For 14 crystals that contain zinc, the mean nearest-neighbour distance, formation energy, minimum direct gap and effective electron mass were computed with PBE in VASP, and the results appear in the table.

| crystal | structure | mean nearest-neighbour distance (Å) | formation energy (eV/atom) | minimum direct gap (eV) | electron mass (mₑ) |
|---|---|---|---|---|---|
| Li6ZnCl8 | Fm-3m | 2.534 | -1.70 | 4.4 | 0.52 |
| HfZn2SnO6 | R3 | 2.017 | -2.08 | 2.5 | 0.28 |
| Zn2SiO4 | I4/mmm | 1.822 | -1.57 | 2.2 | 0.28 |
| Cs2ZnSnBr6 | I4/m | 2.947 | -1.30 | 1.9 | 0.25 |
| CaZnAsI | Pmm2 | 2.683 | -0.75 | 1.6 | 0.22 |
| BaZn4Pb7S12 | Pm | 2.541 | -0.70 | 1.6 | 0.30 |
| ZnSnO3 | Ibam | 1.970 | -1.34 | 1.4 | 0.29 |
| MgZn4Se5 | R3m | 2.491 | -0.81 | 1.3 | 0.11 |
| MgZnCd2Te4 | Cm | 2.762 | -0.55 | 1.0 | 0.09 |
| MgZnCd3Te4Se | C222 | 2.727 | -0.56 | 0.9 | 0.09 |
| MgZn2Cd2Te5 | R3m | 2.754 | -0.53 | 0.8 | 0.08 |
| ZnGa4CdO8 | C2/m | 1.961 | -1.60 | 0.8 | 0.18 |
| Zn3CdTeSe3 | Pmm2 | 2.548 | -0.61 | 0.7 | 0.07 |
| MgZn2Cd2O5 | R3m | 2.032 | -1.46 | 0.3 | 0.09 |

- The minimum direct gap ranged from 0.3 eV for MgZn2Cd2O5 to 4.4 eV for Li6ZnCl8.
- Where the minimum direct gap was larger, the effective electron mass was usually larger too.
- A counterexample came from Cs2ZnSnBr6 and ZnSnO3: with 1.9 eV the minimum direct gap of Cs2ZnSnBr6 was larger than the 1.4 eV of ZnSnO3, but its effective electron mass of 0.25 mₑ was smaller than 0.29 mₑ.
- For the 6 crystals that contain cadmium, the average minimum direct gap was 0.8 eV. The remaining crystals averaged 2.1 eV.